Using VASP 6.6.1, the mean nearest-neighbour distance and density of the 16 crystals of space group Imm2 collected in this table were computed with PBEsol. The mean atomic mass is not a calculated result but follows directly from the chemical formula. From calculations of this kind alone, it is not clear that all of these crystals can be made, and some exist only on paper.

```
crystal,mean nearest-neighbour distance (Å),density (g/cm³),mean atomic mass (u)
In2BAs3,2.2751,5.723,78
TiTa2Al8W,2.6949,7.220,67
NaPO2,1.7640,2.323,21
GeBi2Te3Se,2.8282,7.106,136
Al2InAsN2,2.0508,4.934,45
NbMo,2.7297,9.625,94
Si4GeC,2.1692,3.274,33
Al6GaInAs8,2.4674,4.177,59
BaAl2In2,2.9126,5.375,84
AlIn4As5,2.5652,5.277,86
KCrBiO3,2.0500,6.561,58
Mg2HgSe3,2.5836,4.977,81
ZrHf4CN4,2.2450,12.495,87
BaSr3S6,2.6145,3.908,59
YScAlN3,2.1533,4.905,34
Ti2SO,2.2352,4.920,36
```

Of all entries, NaPO2 has the lowest density at 2.323 g/cm³, whereas ZrHf4CN4 reaches 12.495 g/cm³, the highest density listed. There is a general tendency for the mean atomic mass to be higher where the density is higher. This does not hold for TiTa2Al8W compared with AlIn4As5. With a higher density, 7.220 g/cm³ versus 5.277 g/cm³, TiTa2Al8W nonetheless has a lower mean atomic mass, 67 u versus 86 u. The lower density of AlIn4As5 compared with TiTa2Al8W comes from the volume per atom, which is 27.1 Å³ against 15.5 Å³. This larger volume more than makes up for the heavier atoms of AlIn4As5. Likewise, KCrBiO3 shows the higher density when compared with Mg2HgSe3 (6.561 g/cm³ and 4.977 g/cm³, respectively), but its mean atomic mass is lower (58 u against 81 u). The volume per atom explains why Mg2HgSe3 is less dense than KCrBiO3 even though its atoms are heavier. At 27.0 Å³ against 14.7 Å³, the larger room per atom in Mg2HgSe3 lowers its density below that of KCrBiO3. A similar density does not guarantee a similar mean atomic mass: Mg2HgSe3 and YScAlN3 have 4.977 g/cm³ and 4.905 g/cm³, respectively, but 81 u and 34 u.